Here we consider 20 crystals that contain manganese and report their band gap and maximum atomic spin moment, which were calculated at the HSEsol level with VASP 6.6.1. All calculations start from crystal structures that were first relaxed with PBEsol. The mean atomic mass is not a result of the calculations but follows directly from the chemical formula.

```
crystal                    band gap (eV)  mean atomic mass (u)  max. spin moment of an atom (μB)
MnHgTe2 (P-3m1)                      0.0                 127.7                              3.73
MnCdTe2 (P-3m1)                      0.0                 105.6                              4.44
Mn2TeSe (Cm)                         2.3                  79.1                              4.38
MnCdSeS (Cm)                         2.3                  69.6                              4.40
MnAs (Pnma)                          0.0                  64.9                              3.27
Ba2MnWO6 (Fm-3m)                     2.1                  60.9                              4.53
CsRbMnHgF6 (F-43m)                   1.7                  58.8                              3.05
CsRbMnHgF6 (P4_2/mmc)                0.6                  58.8                              4.50
Na2Mn2SbAs (P4mm)                    1.4                  58.8                              4.13
Ta2Mn2O7 (Fd-3m)                     2.9                  53.1                              4.63
NaMnAs (P4/nmm)                      1.5                  50.9                              4.08
CsMnF3 (cubic perovskite)            6.0                  49.0                              4.61
RbMnF3 (cubic perovskite)            5.3                  39.5                              4.60
Sr2MnNiO6 (P4/mmm)                   0.0                  38.5                              2.72
SrCaMn2O5 (Pmmm)                     0.0                  35.3                              3.36
MnInH3 (R3m)                         0.0                  34.6                              1.18
SrMn7O12 (Im-3)                      0.0                  33.2                              3.86
NaLiMn2O4 (Pmm2)                     3.2                  25.5                              3.71
LiMnF3 (cubic perovskite)            3.3                  23.8                              4.58
LiMnPO4 (Pnma)                       4.6                  22.4                              4.60
```

Crystals with a larger maximum atomic spin moment tend to have a larger band gap as well. An example of an exception is provided by CsRbMnHgF6 (P4_2/mmc) and NaLiMn2O4. The maximum atomic spin moment is larger for CsRbMnHgF6 (P4_2/mmc) (4.50 μB) than for NaLiMn2O4 (3.71 μB), but the band gap is smaller for CsRbMnHgF6 (P4_2/mmc), at 0.6 eV against 3.2 eV. MnCdTe2 and CsRbMnHgF6 (F-43m) form one more exception. The maximum atomic spin moment is larger for MnCdTe2 (4.44 μB) than for CsRbMnHgF6 (F-43m) (3.05 μB), whereas the band gap of MnCdTe2 is smaller, with 0.0 eV against 1.7 eV for CsRbMnHgF6 (F-43m). The mean band gap is 0.0 eV among the 3 crystals that contain strontium and 2.2 eV among the remaining ones.